Calculations with PBE+D3 in Quantum ESPRESSO supplied the electronic permittivity and band gap of the 7 crystals that contain oxygen shown in the table. The calculations start from structures that had already been relaxed with PBEsol. The column for mean atomic mass reflects only the formula of each crystal, not any calculated property.

| crystal | electronic relative permittivity | band gap (eV) | mean atomic mass (u) |
|---|---|---|---|
| KCaCO3F (P-6m2) | 2.44 | 4.50 | 22.60 |
| SiGeO4 (Cmmm) | 3.86 | 3.12 | 27.45 |
| SiGeO4 (C222_1) | 2.56 | 4.44 | 27.45 |
| SiO2 (rutile) | 3.45 | 5.42 | 20.03 |
| LiAlO2 (R-3m) | 3.09 | 6.47 | 16.48 |
| MgO (wurtzite) | 3.01 | 3.52 | 20.15 |
| MgZnO2 (P3m1) | 3.73 | 1.83 | 30.42 |

- LiAlO2 shows the largest band gap in the table (6.47 eV), while MgZnO2 shows the smallest band gap (1.83 eV).
- Where the mean atomic mass is higher, the band gap is usually smaller.
- KCaCO3F has a higher mean atomic mass than MgO (22.60 u against 20.15 u), yet its band gap is larger, at 4.50 eV against 3.52 eV.

Calculations with PBE+D3 generally yield band gaps smaller than those found in experiment.